A table of minimum optical phonon frequency, Debye temperature and elastic constant C12 for crystals that contain arsenic

Below are calculated values of the minimum optical phonon frequency, Debye temperature and elastic constant C12 for 14 crystals that contain arsenic, obtained with SevenNet-l3i5 in SevenNet.

| crystal | structure | min. optical phonon at Γ (cm⁻¹) | elastic Debye temperature (K) | C12 (GPa) |
|---|---|---|---|---|
| MgBePb2As4 | I-4 | 48.0 | 162.14 | 42.05 |
| In4BiAsP2 | R3m | 26.2 | 200.50 | 28.03 |
| MgSnAs2 | P3m1 | 56.2 | 200.75 | 38.75 |
| Ga3SbAs2 | P3m1 | 47.8 | 249.56 | 36.87 |
| Ga7Sb2As5 | R3m | 27.5 | 253.77 | 37.90 |
| Mg4AsCl5 | P-62m | 66.0 | 263.95 | 39.14 |
| AlGa4SbAs4 | I-4m2 | 50.8 | 270.46 | 31.55 |
| Cr3NiAs4 | P-3m1 | 82.9 | 338.16 | 96.42 |
| Li2NbAsO6 | R3 | 132.7 | 423.53 | 98.23 |
| KLi2AsO4 | I-42m | 146.9 | 430.25 | 41.50 |
| Nb3V3As2 | R32 | 126.5 | 432.49 | 158.14 |
| B5SbAs4 | R3m | 65.4 | 454.03 | 76.89 |
| LaTiAsO6 | P312 | 97.4 | 458.12 | 117.24 |
| Li6AsPO8 | P23 | 85.6 | 552.75 | 35.77 |

The Debye temperature and the minimum optical phonon frequency broadly rise together: a higher Debye temperature usually comes with a higher minimum optical phonon frequency. A counterexample is Li6AsPO8, whose Debye temperature (552.75 K) is higher than that of KLi2AsO4 (430.25 K) but whose minimum optical phonon frequency (85.6 cm⁻¹) is lower than the value for KLi2AsO4 (146.9 cm⁻¹). The same holds for B5SbAs4 relative to Li2NbAsO6, where the Debye temperature is higher for B5SbAs4 (454.03 K versus 423.53 K) while the minimum optical phonon frequency is lower for B5SbAs4, at 65.4 cm⁻¹ against 132.7 cm⁻¹. Taken as a group, the 4 crystals that contain oxygen average 466.16 K in Debye temperature, against 282.58 K for all other entries.